## Worked example with crystals of three elements and their Debye temperature and volume per atom

We calculated the Debye temperature and volume per atom for 19 crystals of three elements and collected the results in the table below. The method was Stillinger-Weber, and the program was LAMMPS.

| crystal | structure | elastic Debye temperature (K) | volume per atom (Å³) |
|---|---|---|---|
| ZnCd2S3 | I-4m2 | 321.26 | 23.00 |
| Zn5SeS4 | Imm2 | 311.22 | 20.51 |
| Zn3Te2S | Cm | 280.50 | 25.45 |
| Zn4HgS5 | R3m | 267.36 | 20.80 |
| Zn3Hg2S5 | R3m | 262.73 | 21.82 |
| Zn4Te3Se | P-43m | 239.13 | 26.89 |
| CdHg2S3 | Cmc2_1 | 237.36 | 25.03 |
| Zn2CdTe3 | Cm | 208.16 | 30.12 |
| HgCdSe2 | P-4m2 | 205.34 | 27.91 |
| ZnHgSe2 | Pna2_1 | 205.25 | 25.33 |
| ZnCd2Te3 | Cm | 197.12 | 32.01 |
| Hg4SeS3 | Pmm2 | 192.27 | 25.84 |
| Hg5Se2S3 | R3m | 186.42 | 26.27 |
| Hg2SeS | Pmn2_1 | 182.86 | 26.57 |
| Hg4TeS3 | Cm | 178.73 | 27.00 |
| Cd4HgTe5 | P3m1 | 177.19 | 33.93 |
| Cd3Hg2Te5 | R3m | 166.20 | 33.87 |
| HgCdTe2 | P-4m2 | 161.34 | 33.84 |
| Hg7Te5S2 | Cm | 149.13 | 30.95 |

Of all the crystals, Cd4HgTe5 had the largest volume per atom (33.93 Å³), while Zn5SeS4 had the smallest (20.51 Å³). The volume per atom and the Debye temperature tended to move in opposite directions. Crystals whose volume per atom was larger mostly had a Debye temperature that was lower. Not all crystals followed this. Compared with Hg5Se2S3, Zn2CdTe3 had a larger volume per atom, 30.12 Å³ against 26.27 Å³, and still a higher Debye temperature, 208.16 K against 186.42 K. A second case that broke the pattern involved Zn4Te3Se and ZnHgSe2. For Zn4Te3Se we obtained a volume per atom of 26.89 Å³ and a Debye temperature of 239.13 K, and for ZnHgSe2 a volume per atom of 25.33 Å³ and a Debye temperature of 205.25 K. So Zn4Te3Se had the larger volume per atom, but its Debye temperature was higher. Two crystals with nearly equal volume per atom were Zn3Te2S and Hg4SeS3 (25.45 Å³ and 25.84 Å³). Even so, the Debye temperature of Zn3Te2S was 280.50 K and that of Hg4SeS3 was 192.27 K. The 9 crystals that contain tellurium had a mean volume per atom of 30.45 Å³. For the other crystals the mean was 24.31 Å³.